For each of 14 crystals of space group P3m1 that contain lead the table gives lattice parameter a and band gap from WC calculations run in SIESTA 5.4.2.

| crystal | a (Å) | band gap (eV) |
|---|---|---|
| CdPbS2 | 4.161 | 1.0 |
| MgPbTeSe | 4.314 | 0.9 |
| HgPbS2 | 4.206 | 0.8 |
| ZnPb3Se4 | 4.175 | 0.7 |
| ZnPbSeS | 4.094 | 0.7 |
| CdPbTeSe | 4.350 | 0.6 |
| Pb3TeSeS | 4.372 | 0.5 |
| MgPb2Se2S | 4.130 | 0.4 |
| HgPbTeSe | 4.395 | 0.3 |
| Si2SnPb | 4.315 | 0.0 |
| Ge2Pb5C3 | 3.722 | 0.0 |
| SiSnPb2 | 4.570 | 0.0 |
| GePbC | 3.362 | 0.0 |
| Si11Pb | 3.926 | 0.0 |

No pattern connecting lattice parameter a and band gap emerges from this table. With almost equal lattice parameters a, 4.350 Å for CdPbTeSe and 4.315 Å for Si2SnPb, the two crystals still differ clearly in band gap: 0.6 eV against 0.0 eV. Crystals that contain silicon (3 in the table) average 0.0 eV in band gap, while the others average 0.5 eV.

As a rule, WC underestimates band gaps compared with measurement.